Mean nearest-neighbour distance and formation energy for a set of crystals that contain zirconium

This entry collects calculated values of the mean nearest-neighbour distance and formation energy for 20 crystals that contain zirconium. All calculations were carried out in SIESTA at the LDA level.

| crystal | mean nearest-neighbour distance (Å) | formation energy (eV/atom) |
|---|---|---|
| Zr5HfN6 (C2/m) | 2.2444 | −2.442 |
| ZrTaC2 (P2/m) | 2.2369 | −0.883 |
| Zr3Al3PdRh2 (P-62m) | 2.6336 | −0.869 |
| MgZrO3 (I4/mcm) | 2.0945 | −3.284 |
| ZrGe2 (Cmcm) | 2.6646 | −0.706 |
| ZrTi3N4 (C2/m) | 2.0870 | −2.384 |
| ZrTaCN (P3m1) | 2.2406 | −1.082 |
| ZrCoAs (half-Heusler) | 2.4857 | −0.971 |
| ZrHfO4 (P-4m2) | 2.0667 | −3.957 |
| Zr2TeSe (Amm2) | 2.7624 | −1.168 |
| ZrTa2NbSi2 (Fmm2) | 2.6064 | −0.645 |
| BaZr2SnO6 (P4/mmm) | 2.2321 | −3.252 |
| Zr2Hf2C3N (R3m) | 2.2689 | −1.420 |
| ZrHfC (R3m) | 2.2454 | −0.728 |
| BaCaZr2O6 (I-42m) | 2.1785 | −3.772 |
| ZrHfPb2O6 (P4/mmm) | 2.2102 | −2.962 |
| Zr4HfN5 (R-3m) | 2.2507 | −2.422 |
| ZrZn2 (cubic Laves) | 2.6774 | −0.364 |
| ZrNbC2 (P4/mmm) | 2.2620 | −0.810 |
| ZrHfNb2O8 (I-4) | 2.0464 | −3.390 |

The formation energy and the mean nearest-neighbour distance tend to increase together: where the formation energy is higher, the mean nearest-neighbour distance is mostly larger too. The tendency does not hold for ZrHfC and Zr2TeSe. With a formation energy of −0.728 eV/atom, ZrHfC exceeds Zr2TeSe (−1.168 eV/atom) in this respect, but its mean nearest-neighbour distance of 2.2454 Å is smaller than that of Zr2TeSe, which is 2.7624 Å. ZrTaC2 is a further exception when compared with Zr2Hf2C3N. Its formation energy is higher (−0.883 eV/atom, compared with −1.420 eV/atom for Zr2Hf2C3N), whereas its mean nearest-neighbour distance is smaller (2.2369 Å, compared with 2.2689 Å). For the subset of 6 crystals that contain oxygen, the average formation energy amounts to −3.436 eV/atom, whereas the other crystals give an average of −1.207 eV/atom.